The table below contains 14 films that contain zirconium, together with their ionisation energy, band gap and electron affinity as calculated in VASP with HSE06. All calculations use crystal structures that had previously been relaxed with PBEsol.

```
crystal         crystal structure                    film  ionisation energy (eV)  band gap (eV)  electron affinity (eV)
ZrGeTe(100)                P4/nmm                  11.6 Å                     4.3            0.2                     4.1
ZrPtGe(110)          half-Heusler                   8.7 Å                     4.1            0.3                     3.8
ZrSe2(100)                 P2_1/c                  19.2 Å                     6.0            0.9                     5.1
ZrInAgTe3(010)             P2_1/m                   8.2 Å                     5.3            1.1                     4.1
ZrHfSe4(100)                I-4m2                  10.5 Å                     6.2            1.2                     5.1
ZrSiC2(11-20)                 R3m                   9.9 Å                     4.0            1.5                     2.5
Zr3Se2O4(001)                   –  8 Å, Se at the surface                     6.3            1.6                     4.7
ZrTiS4(010)                P2_1/m                   7.3 Å                     6.5            1.8                     4.7
ZrHfS4(010)                P2_1/m                   7.5 Å                     6.0            1.9                     4.1
ZrTiO4(001)                  P2/c                   7.6 Å                     7.1            4.0                     3.1
ZrHfO4(010)                P2_1/m                   5.4 Å                     6.8            4.6                     2.2
ZrNF(110)            half-Heusler                   3.6 Å                     6.4            4.8                     1.7
ZrGeO4(100)                 I-4m2                   3.8 Å                     8.9            5.0                     3.9
ZrO2(100)                P4_2/nmc                   7.2 Å                     6.9            5.1                     1.8
```

- The highest ionisation energy in the table belongs to ZrGeO4(100), at 8.9 eV, and the lowest to ZrSiC2(11-20), at 4.0 eV.
- As a general tendency, the band gap is larger where the ionisation energy is higher.
- One exception concerns ZrSe2(100) and ZrSiC2(11-20). The ionisation energy is higher for ZrSe2(100) (6.0 eV) than for ZrSiC2(11-20) (4.0 eV), while the band gap of ZrSe2(100), at 0.9 eV, is smaller than that of ZrSiC2(11-20), at 1.5 eV.
- A further exception is Zr3Se2O4(001). Its ionisation energy of 6.3 eV is higher than the 6.0 eV of ZrHfS4(010), yet its band gap, 1.6 eV, is smaller than that of ZrHfS4(010) (1.9 eV).
- The mean ionisation energy is 7.2 eV for the 5 crystals that contain oxygen and 5.4 eV for the others.
- For Zr3Se2O4(001) and ZrNF(110), the ionisation energy is nearly equal (6.3 eV and 6.4 eV), while the band gap differs markedly (1.6 eV and 4.8 eV).